We calculated the volume per atom and formation energy of 14 crystals that contain calcium with PBEsol, using VASP, and the results are listed below. Unlike the other columns, the mean atomic mass is taken from the formula and not from the calculations.

| crystal | structure | volume per atom (Å³) | mean atomic mass (u) | formation energy (eV/atom) |
|---|---|---|---|---|
| SrCaZrRuO6 | Pmmm | 12.74 | 41.60 | -2.577 |
| CaZn5Te6 | P-31m | 24.34 | 94.38 | -0.342 |
| Ca2NbPbO6 | P4/mmm | 14.24 | 47.63 | -2.213 |
| BaCaSO | Cmcm | 22.64 | 56.37 | -2.334 |
| Ca2PI | P3m1 | 31.79 | 59.51 | -1.441 |
| SrCa3 | P6_3/mmc | 43.50 | 51.96 | 0.014 |
| Ca4IBr7 | Cm | 32.90 | 70.55 | -2.126 |
| Ca2ZrPbO6 | P4/mmm | 14.23 | 47.46 | -2.389 |
| CaTi4O8 | R-3m | 12.78 | 27.66 | -3.088 |
| CaHfS3 | P3m1 | 21.27 | 62.95 | -1.621 |
| BaCaHf2O6 | Fm-3m | 13.89 | 63.04 | -3.413 |
| CaLu2CrO6 | R-3 | 12.37 | 53.80 | -2.928 |
| Ca3Au | Pnma | 31.53 | 79.30 | -0.468 |
| CaAuP | half-Heusler | 21.44 | 89.34 | -0.623 |

Crystals with a larger volume per atom tend to have a higher formation energy as well, though not in every case. Not every pair follows this. For Ca4IBr7 the volume per atom is 32.90 Å³ and the formation energy is -2.126 eV/atom. For CaZn5Te6 they are 24.34 Å³ and -0.342 eV/atom. So the larger volume per atom here comes with the lower formation energy. Likewise, BaCaSO and CaHfS3 do not follow the pattern. Although the volume per atom of BaCaSO (22.64 Å³) is larger than that of CaHfS3 (21.27 Å³), the formation energy of BaCaSO (-2.334 eV/atom) is lower than that of CaHfS3 (-1.621 eV/atom). Averaged over the 7 crystals that contain oxygen, the volume per atom is 14.70 Å³, compared with 29.54 Å³ for the rest.